**Computed mean nearest-neighbour distance and density for crystals of space group Cmmm that contain selenium**

For 18 crystals of space group Cmmm that contain selenium, the mean nearest-neighbour distance and density have been calculated with PBEsol, using VASP 6.6.1. The results are collected in the table below.

```
crystal      mean nearest-neighbour distance (Å)  density (g/cm³)
Ga2Tl2Te3Se                               2.7588             7.35
Mg6Te5Se                                  2.8556             4.80
Al4TeSeO4                                 2.1477             4.87
In4TeSeO4                                 2.3904             7.26
BeCd3Se4                                  2.5570             6.54
Mg3ZnSe2S2                                2.5659             4.05
Zn4SeS3                                   2.5243             5.50
Ga4TeSeO4                                 2.2241             6.50
TaCrSe4                                   2.4688             7.06
TaAlSe2O2                                 2.1447             7.18
Cd4TeSeS2                                 2.7854             6.70
Hf3PbSe8                                  2.6182             7.11
Pb4SeS3                                   2.9570             7.91
Sn4TeSe3                                  2.9848             6.34
ZrTiSe2S2                                 2.4841             4.50
Pb4TeSe3                                  3.0619             8.36
TaAsSe2O2                                 2.2474             7.19
Mg3ZnTe2Se2                               2.7453             5.05
```

The density ranges from 4.05 g/cm³ for Mg3ZnSe2S2 to 8.36 g/cm³ for Pb4TeSe3. The values of mean nearest-neighbour distance and density do not appear to be related in any systematic way here. An almost identical mean nearest-neighbour distance, 2.7588 Å for Ga2Tl2Te3Se and 2.7453 Å for Mg3ZnTe2Se2, does not lead to a similar density. The values are 7.35 g/cm³ and 5.05 g/cm³.